**Point defects in crystals that contain aluminium: maximum atomic spin moment and gap between filled and empty levels**

All entries are calculated values: the maximum atomic spin moment and gap between filled and empty levels of 8 point defects in crystals that contain aluminium, computed with HSE06+D3(BJ)-ATM using the unnamed code. Prior to these calculations, all structures were relaxed with PBEsol.

| crystal | crystal structure | defect | max. spin moment of an atom (μB) | gap between filled and empty levels (eV) |
|---|---|---|---|---|
| Ba2TaAlO6 | Fm-3m | Al vacancy, cell of 39 atoms | 0.4 | 0.00 |
| AlN | wurtzite | C-doped, +2.4% biaxial strain in the (0001) plane, cell of 48 atoms | 0.4 | 1.68 |
| TaVAl2O8 | Cm | O vacancy (site 5 of 8), cell of 35 atoms | 0.7 | 2.25 |
| ScAl2GaN4 | Pm | H interstitial, +3% biaxial strain in the (010) plane, cell of 33 atoms | 0.2 | 0.71 |
| AlGa3O6 | Cm | Ga vacancy (site 1 of 3), cell of 29 atoms | 0.7 | 0.72 |
| LaYAl2O6 | R32 | Cd-doped, cell of 40 atoms | 0.1 | 0.00 |
| AlGaO3 | Cm | Ti-doped, cell of 30 atoms | 0.6 | 2.06 |
| AlGaCu2O4 | C2/m | Cd-doped, +2.4% biaxial strain in the (10-10) plane, cell of 32 atoms | 0.2 | 0.00 |

The H interstitial in ScAl2GaN4 and the Ga vacancy in AlGa3O6 have nearly the same gap between filled and empty levels (0.71 eV and 0.72 eV) but clearly different maximum atomic spin moments (0.2 μB and 0.7 μB). Gap between filled and empty levels and maximum atomic spin moment are positively correlated in this set: crystals whose gap between filled and empty levels is larger mostly have a larger maximum atomic spin moment. The H interstitial in ScAl2GaN4 and the Al vacancy in Ba2TaAlO6 run counter to this tendency. With 0.71 eV, the H interstitial in ScAl2GaN4 has a larger gap between filled and empty levels than the Al vacancy in Ba2TaAlO6 with 0.00 eV, but a smaller maximum atomic spin moment: 0.2 μB compared with 0.4 μB.